How films that contain sulfur compare in band gap, electron affinity and ionisation energy

The band gap, electron affinity and ionisation energy of 19 films that contain sulfur fill the table below. None of these numbers is measured. GPAW computes them all with PBEsol. Before these calculations, PBE relaxes the crystal structures.

```
crystal          crystal structure                    film  band gap (eV)  electron affinity (eV)  ionisation energy (eV)
ZrGeSO3(001)                     –  11 Å, S at the surface           0.98                     5.0                     6.0
Si2SO3(100)                      –   8 Å, S at the surface           0.70                     3.5                     4.2
In2S3(10-11)                  R-3c                   8.2 Å           1.36                     5.4                     6.7
Pb2SeS(11-20)                 R-3m                   4.3 Å           1.62                     3.1                     4.7
Pb3SeS2(110)                I4/mmm                   9.1 Å           0.83                     3.6                     4.5
Ti2SO3(100)                      –   9 Å, S at the surface           0.17                     6.1                     6.3
LaLuS3(100)                 P2_1/m                  20.6 Å           1.90                     3.7                     5.6
SnS(010)                      Pnma                   8.1 Å           1.01                     4.1                     5.1
PtS(101)                  P4_2/mmc                  18.3 Å           0.22                     5.2                     5.5
AuPS4(100)                     I-4                  13.1 Å           0.46                     5.0                     5.5
LiNbS3(11-20)                  R3c                   6.3 Å           1.11                     5.0                     6.1
Zn4S3O(10-10)                    –  13 Å, O at the surface           1.52                     4.2                     5.7
ZnHg2Se2S(010)                  Cm                   4.2 Å           1.63                     4.0                     5.6
NaBiSeS(11-20)                 R3m                   8.3 Å           1.69                     3.2                     4.9
Zn3TeSeS(11-20)               P3m1                   6.1 Å           1.95                     3.7                     5.7
ZnS(10-10)                       –  13 Å, S at the surface           2.09                     4.0                     6.1
CdSO4(100)                  Pmn2_1                   9.9 Å           2.50                     5.0                     7.5
PbS(001)                 rock salt                  15.0 Å           0.79                     3.6                     4.4
In2SeS(100)                 Pmn2_1                   8.2 Å           1.26                     4.5                     5.7
```

Between Pb2SeS(11-20), at 3.1 eV, and Ti2SO3(100), at 6.1 eV, lie the electron affinities of all the other crystals. Where the ionisation energy is higher, the electron affinity tends to be larger too. Compare ZnS(10-10) with PtS(101). The ionisation energy is higher for ZnS(10-10), 6.1 eV against 5.5 eV, and still the electron affinity of ZnS(10-10) is smaller: 4.0 eV against 5.2 eV.